## Computed change in volume per atom, distance to the site's neighbours and density of states near the Fermi level of point defects in crystals that contain sulfur

The table below contains 7 point defects in crystals that contain sulfur. For each of them it gives the change in volume per atom, distance to the site's neighbours and density of states near the Fermi level, which were calculated with PBEsol using Quantum ESPRESSO 7.5.

| crystal | crystal structure | defect | change in volume (%) | mean distance to neighbours (Å) | DOS within 0.4 eV of the Fermi level (states/eV per atom) |
|---|---|---|---|---|---|
| Zr2CS | P6_3/mmc | 25% Cl | 0.905 | 2.79 | 0.302 |
| Hf2S | P6_3/mmc | Te-doped, cell of 24 atoms | 2.729 | 2.77 | 0.469 |
| LiTiS2 | P-3m1 | 25% As | 3.733 | 2.61 | 0.456 |
| NiS | NiAs type | 16.7% Au | 7.708 | 2.57 | 0.686 |
| TaInS2 | P-6m2 | P-doped, cell of 36 atoms | −0.647 | 2.47 | 0.348 |
| CuS | P6_3/mmc | Se-doped, cell of 36 atoms | 1.360 | 2.32 | 0.304 |
| ScNbCS | R3m | 14.3% B | 0.690 | 2.29 | 0.379 |

In most cases, a crystal whose change in volume per atom is larger also has a density of states near the Fermi level that is higher, although there are exceptions. Compare Zr2CS with 25% Cl with P-doped TaInS2. Although Zr2CS with 25% Cl has the larger change in volume per atom (0.905 %, against −0.647 % for P-doped TaInS2), its density of states near the Fermi level of 0.302 states/eV per atom is lower than the 0.348 states/eV per atom of P-doped TaInS2. The highest density of states near the Fermi level in the table belongs to NiS with 16.7% Au, at 0.686 states/eV per atom. The lowest belongs to Zr2CS with 25% Cl, at 0.302 states/eV per atom.